The table lists bulk modulus and volume per atom for 13 crystals that contain silicon, calculated with SevenNet-l3i5 in SevenNet.

```
crystal,structure,bulk modulus (GPa),volume per atom (Å³)
Si5SnC6,P3m1,208,11.4
ZnSiN2,P3m1,180,10.8
Ni8Si7Ge,R3,173,11.7
CoPtSi4,R-3m,153,14.2
LaCo3Si2,P6/mmm,151,14.6
ZrCo2Si6,Immm,150,14.5
HfCoSi2,Pmma,149,15.1
HfTiSi4,Amm2,149,15.3
TiNbSi2,Immm,146,15.5
Pd2SiGe,Pmn2_1,137,15.9
LiPtSi,half-Heusler,109,15.7
Mg4SiSnO8,P3m1,101,11.7
Si3Ge3Sn2,P2_1,61,25.2
```

As a rule, the entries with larger volumes per atom show lower bulk moduli. Compare HfCoSi2 with Mg4SiSnO8: volume per atom 15.1 Å³ and 11.7 Å³, bulk modulus 149 GPa and 101 GPa. Here the larger volume per atom comes with the higher bulk modulus.